Calculated product of resistivity and mean free path and density of states near the Fermi level: crystals that contain germanium

The following 10 crystals that contain germanium are listed with their product of resistivity and mean free path and density of states near the Fermi level, as calculated in the unnamed plane-wave code with PBEsol.

| crystal | structure | resistivity × mean free path (×10⁻¹⁶ Ω m²) | DOS within 0.2 eV of the Fermi level (states/eV per atom) |
|---|---|---|---|
| TaGe3 | I4/mmm | 7.3 | 0.69 |
| TiGe3 | I4/mmm | 9.2 | 0.60 |
| NiGe | P6/mmm | 10.3 | 0.64 |
| TiWGe4 | P4/mmm | 14.7 | 0.35 |
| SrNiGe3 | I4mm | 15.6 | 0.33 |
| GeS | WC type | 16.2 | 0.30 |
| BaAuSi2Ge | I4mm | 19.0 | 0.23 |
| MoGeC2 | R3m | 19.8 | 0.37 |
| WMoSi3Ge | P4mm | 49.3 | 0.10 |
| Mo2Si3Ge | Amm2 | 53.4 | 0.10 |

- Density of states near the Fermi level and product of resistivity and mean free path tend to move in opposite directions: where density of states near the Fermi level is higher, product of resistivity and mean free path is mostly smaller.
- MoGeC2 and SrNiGe3 depart from this. The density of states near the Fermi level of MoGeC2 is higher (0.37 states/eV per atom against 0.33 states/eV per atom), but its product of resistivity and mean free path is larger (19.8 ×10⁻¹⁶ Ω m² against 15.6 ×10⁻¹⁶ Ω m²).
- Mo2Si3Ge has the largest product of resistivity and mean free path in the table (53.4 ×10⁻¹⁶ Ω m²), TaGe3 the smallest (7.3 ×10⁻¹⁶ Ω m²).
- The 3 crystals that contain molybdenum have a mean product of resistivity and mean free path of 40.8 ×10⁻¹⁶ Ω m², the others one of 13.2 ×10⁻¹⁶ Ω m².